Calculated density and volume per atom for elemental crystals

For 11 elemental crystals, the density and volume per atom were calculated with BLYP+D3(BJ) in VASP 6.6.1. The results are given below.

\begin{tabular}{lrrr}
\hline
crystal & structure & density (g/cm³) & volume per atom (Å³) \\
\hline
C & Cmme & 2.31 & 8.6 \\
O & diamond & 2.42 & 11.0 \\
Fe & Fmmm & 8.33 & 11.1 \\
Rh & hcp & 12.24 & 14.0 \\
Nb & fcc & 8.73 & 17.7 \\
Ge & Fmmm & 6.20 & 19.4 \\
Hf & fcc & 13.89 & 21.3 \\
Se & P3\_121 & 5.28 & 24.8 \\
In & hcp & 7.03 & 27.1 \\
Sb & I4/mmm & 7.36 & 27.5 \\
La & bcc & 6.81 & 33.9 \\
\hline
\end{tabular}

Across the table, La is at the top end of the volume per atom range with 33.9 Å³, and C is at the bottom end with 8.6 Å³. Sorting by density does not produce any recognizable order in the volume per atom. The relation used here is density = 1.6605 × (mean atomic mass in u) / (volume per atom in Å³), with the density in g/cm³.